### Mean nearest-neighbour distance and surface energy of films with (010) faces: calculated values

For 10 films with (010) faces, the mean nearest-neighbour distance and surface energy were calculated with CHGNet 0.3.0+D3(BJ) using the chgnet package, and the values are given below.

| crystal | crystal structure | film | mean nearest-neighbour distance (Å) | surface energy (J/m²) |
|---|---|---|---|---|
| HfO2(010) | Pca2_1 | 5.0 Å | 2.0049 | 1.7 |
| GeSnO4(010) | Cmmm | 6.6 Å | 1.9229 | 1.1 |
| SiGeO4(010) | Cmmm | 12.4 Å | 1.8018 | 1.1 |
| TiPtSi(010) | Pnma | 5.7 Å | 2.4520 | 1.6 |
| Al2Ga2SbAsP2(010) | Cm | 8.0 Å | 2.3793 | 0.6 |
| AlGa4InN6(010) | Cm | 14.7 Å | 1.9237 | 1.3 |
| MgZn2CdO4(010) | Amm2 | 12.0 Å | 1.9687 | 2.0 |
| ZrHfO4(010) | Pmmn | 7.1 Å | 2.0322 | 1.2 |
| TaNbO5(010) | P2_1/m | 5.7 Å | 1.8874 | 0.7 |
| Cd2SnO4(010) | Pbam | 10.0 Å | 2.1258 | 0.9 |

Across these crystals, the surface energy gives no clear indication of the mean nearest-neighbour distance. For MgZn2CdO4(010) a surface energy of 2.0 J/m² was obtained, the highest in the set, and for Al2Ga2SbAsP2(010) one of 0.6 J/m², the lowest.